Band gap, electron affinity and ionisation energy across films that contain caesium

Take 19 films that contain caesium. Their band gap, electron affinity and ionisation energy were worked out with r2SCAN in VASP, and that is what the table shows. The geometries used here come from an earlier relaxation with PBE.

```
crystal             crystal structure                     film  band gap (eV)  electron affinity (eV)  ionisation energy (eV)
CsI(110)                            –  10 Å, Cs at the surface          3.968                   1.179                     5.1
CsClO3(100)                    Pmn2_1                    6.6 Å          6.000                   0.609                     6.6
CsK2I3(110)                         –   10 Å, K at the surface          3.563                   1.889                     5.5
CsRbClF(110)                     P4mm                   12.6 Å          5.345                   0.761                     6.1
CsH(110)                    CsCl type                   13.6 Å          2.608                   0.364                     3.0
Cs2TeCl6(111)                   Fm-3m                   18.7 Å          3.036                   3.273                     6.3
Cs2SnCl6(100)                   Fm-3m                   11.4 Å          3.090                   4.394                     7.5
Cs3Na6B3Se2O7(100)                  –   9 Å, Se at the surface          2.168                   1.350                     3.5
CsRbI2(11-20)                       –  11 Å, Rb at the surface          4.087                   1.383                     5.5
CsLaNF(11-20)                     R3m                    7.7 Å          1.020                   0.863                     1.9
Cs2O(11-20)                      R-3m                    6.4 Å          0.902                   1.276                     2.2
CsRbO(11-20)                        –   8 Å, Rb at the surface          0.579                   1.097                     1.7
CsTl2I3(110)                        –  10 Å, Tl at the surface          2.149                   3.694                     5.8
CsNaF2(11-20)                    R-3m                    9.5 Å          5.285                   0.452                     5.7
CsNa2BO3(100)                       –    9 Å, O at the surface          2.267                   1.927                     4.2
Cs2SnI6(111)                    Fm-3m                    7.0 Å          0.942                   5.115                     6.1
CsMgICl2(11-20)                     –    7 Å, I at the surface          4.199                   2.051                     6.2
CsMgCl3(11-20)                      –   7 Å, Cl at the surface          5.627                   1.486                     7.1
CsKO(11-20)                         –    8 Å, K at the surface          0.659                   1.099                     1.8
```

If you run down the column, Cs2SnCl6(100) has the highest ionisation energy at 7.5 eV, and CsRbO(11-20) has the lowest at 1.7 eV. The band gap and the ionisation energy go the same way on the whole, in that the larger the one, the higher the other, as a rule rather than without fail. The tendency does not hold for every pair. CsI(110) has the larger band gap (3.968 eV against 0.942 eV for Cs2SnI6(111)), yet its ionisation energy of 5.1 eV is lower than that of Cs2SnI6(111), at 6.1 eV. If you split the table, the 6 crystals that contain chlorine come to a mean ionisation energy of 6.6 eV, and the rest to 4.0 eV.